The entries of the following table give the bulk modulus, Debye temperature and elastic constant C13 of 18 crystals that contain cobalt, as computed with MEAM in LAMMPS 22 Jul 2025.

| crystal | bulk modulus (GPa) | elastic Debye temperature (K) | C13 (GPa) |
|---|---|---|---|
| Co2Ni (CdI2 type) | 207.4 | 472.80 | 139 |
| FeCo4Ni3 (P-4m2) | 202.6 | 465.43 | 159 |
| Fe2Co7Ni (P3m1) | 203.9 | 461.83 | 138 |
| CrFe2Co2Ni7 (P-4m2) | 189.8 | 461.63 | 150 |
| MnFeCo3Ni3 (P4mm) | 189.9 | 452.40 | 150 |
| MnCo4Ni3 (P-4m2) | 190.8 | 451.06 | 153 |
| MnFeCo6 (P4/mmm) | 200.2 | 447.92 | 165 |
| Ti5Co11 (P4mm) | 182.6 | 434.55 | 162 |
| Mn2Co3Ni3 (P-4m2) | 182.5 | 432.98 | 148 |
| Co2Cu (CdI2 type) | 193.2 | 419.26 | 137 |
| Al3Co (P-6m2) | 111.0 | 418.31 | 82 |
| Fe3Co2Ni (P-3m1) | 202.2 | 415.71 | 108 |
| CoCu (NiAs type) | 197.2 | 411.27 | 148 |
| CoCu (WC type) | 197.0 | 398.60 | 147 |
| Fe4CoNi3 (P4mm) | 181.4 | 395.82 | 146 |
| Co5Pd3 (P-6m2) | 207.7 | 390.71 | 139 |
| MnFeCo2 (P4/mmm) | 194.2 | 389.30 | 175 |
| Mn4FeCo3 (P4/mmm) | 171.5 | 332.33 | 158 |

No clear relation between the elastic constant C13 and the bulk modulus is apparent in this table. At 175 GPa, the elastic constant C13 of MnFeCo2 is highest among these crystals, and at 82 GPa, that of Al3Co is lowest.